Densities of states near the Fermi level computed for crystals that contain silicon

This table contains calculated values of the densities of states near the Fermi level for 10 crystals that contain silicon. The calculations were made with LDA in FLEUR. Structures relaxed beforehand with PBE were used. The mean atomic mass is not a calculated result but follows from the formula.

| crystal | structure | DOS within 0.2 eV of the Fermi level (states/eV per atom) | mean atomic mass (u) |
|---|---|---|---|
| Pt2SiGe | Pmc2_1 | 0.25 | 122.7 |
| YOs2Si2 | I4/mmm | 0.59 | 105.1 |
| ZrSiGe | Fdd2 | 0.35 | 64.0 |
| VReSi4 | C2/m | 0.16 | 58.2 |
| Co2Ni2SiGe | P-6m2 | 0.74 | 56.0 |
| Ti3NbSi2Ge2 | Pmmm | 0.63 | 54.7 |
| Co2Si | P6_3/mmc | 0.96 | 48.7 |
| VSi | Cmmm | 0.74 | 39.5 |
| Co2NiSi6 | I4/mmm | 0.26 | 38.3 |
| CoNi2Si6 | I4/mmm | 0.17 | 38.3 |

For these crystals, the density of states near the Fermi level shows no clear dependence on the mean atomic mass.